# Shear modulus, elastic constant C11, longitudinal speed of sound and minimum optical phonon frequency for crystals of space group R3m

The data set covers 18 crystals of space group R3m. Their shear modulus, elastic constant C11, longitudinal speed of sound and minimum optical phonon frequency are computed values, from PET-OMat-S calculations run in UPET 0.3.1.

| crystal | shear modulus (GPa) | C11 (GPa) | longitudinal speed of sound (km/s) | min. optical phonon at Γ (cm⁻¹) |
|---|---|---|---|---|
| Cd7Te5Se2 | 13.8 | 58.63 | 3.177 | 16.83 |
| AlHgSbS | 21.5 | 71.60 | 3.614 | 27.16 |
| Al4CdAs4Te | 31.0 | 106.28 | 4.890 | 29.62 |
| Ga3In4AsP6 | 34.7 | 111.04 | 4.896 | 31.40 |
| CdNiTeSe | 8.0 | 57.84 | 3.178 | 35.85 |
| In4CdP4S | 27.9 | 100.31 | 4.540 | 36.39 |
| ZnIn3Pt2 | 15.0 | 111.77 | 3.247 | 41.93 |
| GePbTeS | 16.2 | 66.90 | 2.825 | 44.87 |
| Al2Ga3As4P | 40.6 | 126.47 | 5.290 | 46.87 |
| MnZnSeS | 23.6 | 103.32 | 4.379 | 58.64 |
| Al2Co2Cu3 | 49.9 | 202.40 | 5.365 | 59.66 |
| Co2NiPd2 | 75.0 | 313.12 | 5.303 | 66.41 |
| Si3Ge3SnC | 45.8 | 152.37 | 5.579 | 76.98 |
| Ti3Mo2C2N3 | 133.5 | 443.57 | 8.196 | 78.81 |
| YSc2Al2N5 | 118.4 | 377.55 | 8.788 | 97.74 |
| HfWCN | 152.9 | 491.07 | 5.878 | 112.36 |
| HfVCN | 146.5 | 446.41 | 6.635 | 136.84 |
| LiCrSeS | 31.7 | 127.78 | 4.885 | 160.01 |

Of the crystals listed, GePbTeS has the lowest longitudinal speed of sound (2.825 km/s) and YSc2Al2N5 the highest (8.788 km/s). Sorting the table by longitudinal speed of sound shows that the shear modulus is mostly higher where the longitudinal speed of sound is higher, though not in every case.

One counter-example is YSc2Al2N5, whose longitudinal speed of sound of 8.788 km/s is higher than the 5.878 km/s of HfWCN. Even so, its shear modulus is lower, at 118.4 GPa compared with 152.9 GPa. Splitting the table, the 4 crystals that contain nitrogen average 7.374 km/s in longitudinal speed of sound, and the remainder 4.369 km/s.